The table lists the surface energy and mean nearest-neighbour distance of 9 films with (110) faces, calculated with SevenNet-l3i5 in SevenNet 0.13.0.

\begin{tabular}{lrrrr}
\hline
crystal & crystal structure & film & surface energy (J/m²) & mean nearest-neighbour distance (Å) \\
\hline
HfC(110) & rock salt & 8.2 Å & 3.19 & 2.23 \\
AlN(110) & zinc blende & 9.3 Å & 2.25 & 1.86 \\
Ti2N(110) & I4\_1/amd & 5.9 Å & 1.97 & 1.98 \\
AuPt(110) & P4/mmm & 5.9 Å & 1.40 & 2.78 \\
HfO2(110) & P2\_1/c & 10.8 Å & 1.31 & 2.04 \\
ScNiSb(110) & half-Heusler & 10.7 Å & 1.24 & 2.62 \\
In2Si2O7(110) & C2/m & 5.2 Å & 0.84 & 1.74 \\
TiO2(110) & P4\_2/mnm & 16.2 Å & 0.54 & 1.91 \\
SiS2(110) & I-42d & 12.0 Å & 0.48 & 2.11 \\
\hline
\end{tabular}

The surface energy ranges from 0.48 J/m² for SiS2(110) to 3.19 J/m² for HfC(110). The surface energy does not follow the mean nearest-neighbour distance in any clear way here. Averaged over the 3 crystals that contain oxygen, the surface energy is 0.90 J/m², against 1.75 J/m² for the others.